Table of Poisson's ratio and Debye temperature for crystals that contain copper

UPET was used with PET-OMAD-S for all entries. The table holds Poisson's ratio and Debye temperature. It covers 10 crystals that contain copper.

```
crystal,Poisson's ratio,elastic Debye temperature (K)
TaCu (R-3m),0.406,225.2
AlGaCu10Hg4 (Cmmm),0.392,218.4
InCuTeS (R3m),0.379,186.9
ZrZnCu2 (Heusler),0.378,281.1
ZrAlCu2 (Heusler),0.362,323.5
LaCu5 (P6/mmm),0.357,262.4
ScInCu2W4O16 (C2),0.335,375.3
InCuTe2 (C2/m),0.324,210.2
K3Cu3As2 (R-3m),0.282,212.6
Li2CuSn (F-43m),0.272,315.5
```

There is no clear trend between the Poisson's ratio and the Debye temperature. High and low values are mixed.